I used CP2K with LDA to calculate the band gap and formation energy for 18 crystals of space group P31m that contain nitrogen. The table gives the values I obtained. The mean atomic mass in the table is not a result of my calculations. It follows directly from the formula of each crystal.

| crystal | band gap (eV) | formation energy (eV/atom) | mean atomic mass (u) |
|---|---|---|---|
| Al6As2PN3 | 0.00 | −0.743 | 32 |
| Al6AsP2N3 | 0.00 | −0.801 | 28 |
| Al2Ga3InP3N3 | 0.00 | −0.570 | 43 |
| Al2Ga3InSb3N3 | 0.00 | −0.264 | 65 |
| In6As5N | 0.00 | −0.156 | 90 |
| Al6As3PN2 | 0.00 | −0.677 | 37 |
| Al2Ga3InAs3N3 | 0.00 | −0.444 | 54 |
| Al2GaIn9N12 | 0.24 | −0.439 | 55 |
| B6AsP2N3 | 0.29 | −0.340 | 20 |
| Sc5AlN6 | 0.51 | −2.114 | 28 |
| Al6As3P2N | 0.82 | −0.640 | 39 |
| Al3GaIn2N6 | 1.65 | −1.015 | 39 |
| Al3Ga2InN6 | 2.29 | −1.156 | 35 |
| AlGa5N6 | 2.37 | −0.969 | 38 |
| Al2InB3N6 | 3.21 | −0.934 | 24 |
| ScAl5N6 | 3.84 | −1.802 | 22 |
| Al2GaB3N6 | 4.00 | −1.162 | 20 |
| Al5GaN6 | 4.08 | −1.620 | 24 |

As far as I can see, the band gap tends to be smaller where the formation energy is higher, with some exceptions. I noticed at least one case that does not fit. With −0.340 eV/atom, the formation energy of B6AsP2N3 is higher than the −0.743 eV/atom of Al6As2PN3, but the band gap of B6AsP2N3 is larger, at 0.29 eV against 0.00 eV. Al2InB3N6 and Sc5AlN6 also do not follow the pattern. With −0.934 eV/atom, Al2InB3N6 has the higher formation energy of the two (Sc5AlN6 has −2.114 eV/atom), but its band gap is larger: 3.21 eV for Al2InB3N6 and 0.51 eV for Sc5AlN6. Of all the crystals in the table, In6As5N has the highest formation energy (−0.156 eV/atom) and Sc5AlN6 the lowest (−2.114 eV/atom). As is usual for LDA, the calculated band gaps are expected to be smaller than measured ones.